## Computed shear modulus, bulk modulus, mean nearest-neighbour distance and minimum optical phonon frequency for crystals of space group Cmmm

The table below lists the shear modulus, bulk modulus, mean nearest-neighbour distance and minimum optical phonon frequency of 11 crystals of space group Cmmm, all of which were calculated with PET-OMat-S in UPET.

```
crystal	shear modulus (GPa)	bulk modulus (GPa)	mean nearest-neighbour distance (Å)	min. optical phonon at Γ (cm⁻¹)
InMoO4	76.50	176	2.002	100.8
V3Mn	54.76	192	2.463	128.2
Y2AlGaCo8	57.98	120	2.488	75.0
ZnCoF4	33.97	98	2.057	49.1
Al5Co2Ru3	104.51	185	2.512	92.3
ZrHf2VO8	97.75	205	2.027	78.7
BiSbO4	61.47	139	2.074	90.1
W2SO9	121.52	160	1.789	-719.1
Al3Fe5	83.38	138	2.457	109.5
HfTiCo4Si4	88.16	180	2.352	86.8
CoNiPdPt	69.66	180	2.561	69.1
```

- Of all the crystals listed, CoNiPdPt shows the largest mean nearest-neighbour distance (2.561 Å) and W2SO9 the smallest (1.789 Å).
- No evident connection between the mean nearest-neighbour distance and the shear modulus can be read from the table.
- Although the mean nearest-neighbour distance is almost identical for Y2AlGaCo8 (2.488 Å) and Al5Co2Ru3 (2.512 Å), their shear modulus differs markedly, at 57.98 GPa against 104.51 GPa.

Negative numbers in the following table of phonon frequencies represent imaginary frequencies. Their presence means that the structure is not stable in the form considered here.